### Crystals of three elements: density of states near the Fermi level and mean nearest-neighbour distance

Using rVV10 in Quantum ESPRESSO, we calculated the density of states near the Fermi level and mean nearest-neighbour distance of 13 crystals of three elements, and the results are listed below. Unlike the other columns, the mean atomic mass comes straight from the formula rather than from the calculations.

| crystal | mean atomic mass (u) | DOS within 0.2 eV of the Fermi level (states/eV per atom) | mean nearest-neighbour distance (Å) |
|---|---|---|---|
| GaMo2C (P6_3/mmc) | 68.4 | 0.61 | 2.30 |
| Hf2HC (R-3m) | 92.5 | 0.52 | 2.30 |
| NaInO (P4/mmm) | 51.3 | 0.23 | 2.31 |
| Nb2GaC (P6_3/mmc) | 66.9 | 0.45 | 2.36 |
| InBSb2 (P3m1) | 92.3 | 0.27 | 2.47 |
| SiPbAs2 (R3m) | 96.3 | 0.18 | 2.50 |
| Al4Ni3Cu (R-3m) | 43.4 | 0.35 | 2.51 |
| MoPBr (P-6m2) | 68.9 | 1.10 | 2.58 |
| MoAsBr (P-6m2) | 83.6 | 0.99 | 2.66 |
| SiPbSb2 (R3m) | 119.7 | 0.30 | 2.72 |
| Ti2TaW3 (P3m1) | 138.0 | 1.11 | 2.76 |
| Li2CdGe (Heusler) | 49.7 | 0.35 | 2.80 |
| KMg2Ga (F-43m) | 39.4 | 0.58 | 3.26 |

The highest density of states near the Fermi level in the table belongs to Ti2TaW3 (1.11 states/eV per atom). The lowest density of states near the Fermi level belongs to SiPbAs2 (0.18 states/eV per atom). There is no obvious link between density of states near the Fermi level and mean nearest-neighbour distance among these crystals. Splitting the table, the 3 entries that contain molybdenum come out at a mean density of states near the Fermi level of 0.90 states/eV per atom, compared with 0.43 states/eV per atom for the remainder.